Calculated maximum atomic spin moment and gap between filled and empty levels of point defects in crystals that contain oxygen

The table contains 18 point defects in crystals that contain oxygen. For each crystal it shows the maximum atomic spin moment and gap between filled and empty levels, calculated with PBE in VASP 6.6.1. Before these calculations, the structures had been relaxed with PBEsol, which is a different method.

\begin{tabular}{lrrrr}
\hline
crystal & crystal structure & defect & max. spin moment of an atom (μB) & gap between filled and empty levels (eV) \\
\hline
LaOF & P4/nmm & La interstitial, cell of 25 atoms & 0.5 & 0.34 \\
La5YO9 & Cm & Li interstitial, cell of 31 atoms & 0.1 & 0.32 \\
Y2Si2O7 & C2/m & Al-doped, cell of 33 atoms & 0.3 & 0.06 \\
AlGaO3 & Cm & Pb-doped, cell of 30 atoms & 0.2 & 0.00 \\
AlPO4 & I-4 & Ge-doped, cell of 30 atoms & 0.3 & 0.38 \\
SiO2 & Ima2 & 4.17\% N & 0.5 & 0.89 \\
NaLiTaNbO6 & R3 & Li vacancy, cell of 39 atoms & 0.1 & 0.00 \\
MnMoO4 & P2/c & Ga-doped, cell of 24 atoms & 4.1 & 0.00 \\
CdMoSiO6 & P312 & O vacancy, cell of 26 atoms & 0.7 & 0.00 \\
SrSb2O6 & P-31m & Sb vacancy, cell of 26 atoms & 0.6 & 0.36 \\
Ca4Al6O13 & I-43m & 7.69\% N & 0.5 & 1.26 \\
WO3 & ReO3 type & N-doped, cell of 32 atoms & 0.4 & 0.00 \\
ZrSiO4 & I4\_1/a & 12.5\% N & 0.5 & 0.95 \\
ScInCu2O4 & P-3m1 & In vacancy, cell of 31 atoms & 0.2 & 0.00 \\
Sc2Si2O7 & C2/m & 16.7\% Mg & 0.2 & 0.05 \\
HfO2 & rutile & 12.5\% N & 0.5 & 0.11 \\
ScGa2InO6 & P-3m1 & Ga vacancy, cell of 29 atoms & 0.4 & 0.00 \\
ZnGa2O4 & spinel & Cu-doped, cell of 28 atoms & 0.6 & 0.00 \\
\hline
\end{tabular}

For these crystals, the gap between filled and empty levels and the maximum atomic spin moment are not related in any obvious way. Split the table in two groups. The 3 crystals that contain aluminium have a mean gap between filled and empty levels of 0.55 eV, and all others have a mean of 0.21 eV.